Computed values of maximum gap near the Fermi level and defect formation energy for point defects in crystals that contain silicon

For 8 point defects in crystals that contain silicon, the maximum gap near the Fermi level and defect formation energy were calculated with PBEsol, using ABINIT, and are given below.

| crystal | crystal structure | defect | max. gap near the Fermi level (eV) | defect formation energy (eV) |
|---|---|---|---|---|
| SiGeN2O | P2_1 | O vacancy, cell of 29 atoms | 3.601 | 4.3 |
| SnSiO4 | P2 | Li interstitial, cell of 37 atoms | 1.968 | -2.4 |
| TiSi3O8 | Cmmm | Ti-on-Si antisite (site 2 of 2), cell of 24 atoms | 1.692 | -0.6 |
| SiGe3Sn2N8 | C2/m | Li interstitial, cell of 29 atoms | 0.813 | 1.4 |
| SiC | P3m1 | Si vacancy (site 5 of 5), cell of 39 atoms | 0.453 | 7.2 |
| Si3Ge3N8 | R3 | Ge vacancy, cell of 27 atoms | 2.349 | 8.5 |
| Si2GeN4 | Pm | N vacancy (site 3 of 8), cell of 27 atoms | 1.209 | 5.5 |
| Si3GeO8 | Cmmm | O vacancy (site 2 of 3), cell of 23 atoms | 3.000 | 5.3 |

Of the crystals in the table, the Ge vacancy in Si3Ge3N8 had the highest defect formation energy, at 8.5 eV, and the Li interstitial in SnSiO4 the lowest, at -2.4 eV. No clear relation between the defect formation energy and the maximum gap near the Fermi level was seen in this table. Averaged over the 4 crystals that contain oxygen, the defect formation energy was 1.6 eV. For the rest it was 5.7 eV. All defects were taken as neutral, with energies referred to atoms exchanged with the pure elements.